**Results for films that contain nitrogen, band gap, electron affinity and ionisation energy**

Below are the band gap, electron affinity and ionisation energy for 16 films that contain nitrogen, calculated with PBE as implemented in GPAW 26.7.0. The geometries used here come from an earlier relaxation with r2SCAN.

```
crystal         crystal structure    film  band gap (eV)  electron affinity (eV)  ionisation energy (eV)
Sn3N4(0001)                P6_3/m   6.9 Å           0.20                     4.8                   5.050
BN(110)               zinc blende   7.7 Å           2.39                     4.0                   6.396
ScN(110)              zinc blende   5.1 Å           1.10                     2.3                   3.420
AlN(110)              zinc blende   6.2 Å           2.55                     3.1                   5.680
MgGeN2(11-20)                 R3m   9.6 Å           0.77                     4.1                   4.837
AlGa2N3(100)                 Imm2   7.9 Å           1.82                     3.7                   5.564
Al3AsPN(11-20)               P3m1   5.5 Å           0.65                     4.4                   5.096
AlGa3P2N2(010)                 Cm   8.8 Å           1.41                     3.9                   5.329
GaN(110)              zinc blende   8.0 Å           1.59                     4.1                   5.691
SiGeSnN4(010)              P2_1/m   7.9 Å           0.22                     5.3                   5.491
InN(10-10)               wurtzite   9.3 Å           0.41                     4.7                   5.109
In3AsPN(010)                   Cm   8.1 Å           0.85                     4.1                   4.988
TaNO(001)                  P2_1/c   7.7 Å           1.86                     5.0                   6.882
NaCNO(11-20)                  R3m   5.2 Å           4.46                     1.4                   5.886
NaNO2(110)                   Imm2   9.1 Å           2.51                     3.1                   5.641
InAlN2(010)                Pna2_1  10.0 Å           1.27                     4.2                   5.454
```

The ionisation energy spans from 3.420 eV for ScN(110) up to 6.882 eV for TaNO(001). Crystals with a higher ionisation energy tend to have a larger band gap as well, though the trend is not strict.

One pair that goes against the trend is SiGeSnN4(010) and ScN(110). The ionisation energy is 5.491 eV for SiGeSnN4(010) and 3.420 eV for ScN(110), while the band gap is 0.22 eV and 1.10 eV, so the band gap of SiGeSnN4(010) is smaller despite its higher ionisation energy. InN(10-10) and In3AsPN(010) also go against the trend: InN(10-10) has the higher ionisation energy (5.109 eV against 4.988 eV), yet its band gap is smaller, at 0.41 eV compared with 0.85 eV for In3AsPN(010). For the 3 crystals that contain oxygen, the mean ionisation energy is 6.136 eV. The rest of the table averages 5.239 eV.